# Ionisation energy, surface energy, minimum direct gap and electron affinity in a set of films with (010) faces

Using ABINIT 10.8.3 with PBE, the ionisation energy, surface energy, minimum direct gap and electron affinity of 7 films with (010) faces were calculated, and they are listed in the following table.

```
crystal          crystal structure   film  ionisation energy (eV)  surface energy (J/m²)  minimum direct gap (eV)  electron affinity (eV)
CaH2(010)                     Pnma  5.4 Å                     4.5                   0.66                     3.35                     1.2
TiSiO4(010)                 Pmn2_1  9.0 Å                     7.6                   0.56                     3.13                     4.7
AlH3(010)                     Pnnm  7.4 Å                     7.0                   0.26                     2.97                     4.0
RbAlO2(010)                 Pna2_1  8.0 Å                     4.6                   1.05                     2.77                     1.8
AlGa3As2P2(010)                 Cm  4.0 Å                     5.5                   0.53                     1.95                     3.7
Si2GeN4(010)                P2_1/m  6.0 Å                     6.2                   2.31                     1.56                     4.6
AlGaIn2N4(010)                  Cm  5.0 Å                     5.3                   1.50                     0.70                     4.6
```

The electron affinity of TiSiO4(010), 4.7 eV, is the largest value in the table, and that of CaH2(010), 1.2 eV, is the smallest. The ionisation energy and the electron affinity tend to rise together: a higher ionisation energy usually goes with a larger electron affinity. AlH3(010) and AlGaIn2N4(010) break the pattern. The ionisation energy is 7.0 eV for AlH3(010) and 5.3 eV for AlGaIn2N4(010), yet the electron affinity of AlH3(010), 4.0 eV, is smaller than the 4.6 eV of AlGaIn2N4(010).